Substitution energy and density of states near the Fermi level of nickel-doped crystals: calculated values

Listed below are 10 nickel-doped crystals together with their substitution energy and density of states near the Fermi level. These quantities were computed with PBEsol, and the calculations were run in the unnamed code.

| crystal | crystal structure | defect | substitution energy (eV) | DOS within 0.4 eV of the Fermi level (states/eV per atom) |
|---|---|---|---|---|
| Ti10Si3Ge3 | P-62m | Ni-doped, cell of 32 atoms | 1.823 | 0.791 |
| NbAl3 | I4/mmm | Ni-doped, cell of 36 atoms | 1.061 | 0.359 |
| Au2PdSn3 | R-3c | Ni-doped, cell of 24 atoms | 0.714 | 0.387 |
| Zr2Rh | I4/mcm | Ni-doped, cell of 24 atoms | 0.592 | 1.223 |
| InPd3 | I4/mmm | Ni-doped, cell of 32 atoms | 0.562 | 0.642 |
| TaIrSi | Pnma | Ni-doped, cell of 24 atoms | 0.457 | 0.348 |
| Cr3Rh | Pm-3n | Ni-doped, cell of 32 atoms | -0.051 | 1.391 |
| Ru6WMo | P-6m2 | Ni-doped, cell of 24 atoms | -0.104 | 0.907 |
| CaFe2As2 | I4/mmm | Ni-doped, cell of 25 atoms | -0.164 | 0.646 |
| CoSn2 | I4/mcm | Ni-doped, cell of 24 atoms | -0.186 | 0.516 |

Among the crystals in the table, Ni-doped Ti10Si3Ge3 has the highest substitution energy, at 1.823 eV, and Ni-doped CoSn2 has the lowest substitution energy, at -0.186 eV. The values given here reveal no systematic dependence of the density of states near the Fermi level on the substitution energy. Energies are given for neutral defects, with the pure elements serving as the reference for atoms added or removed.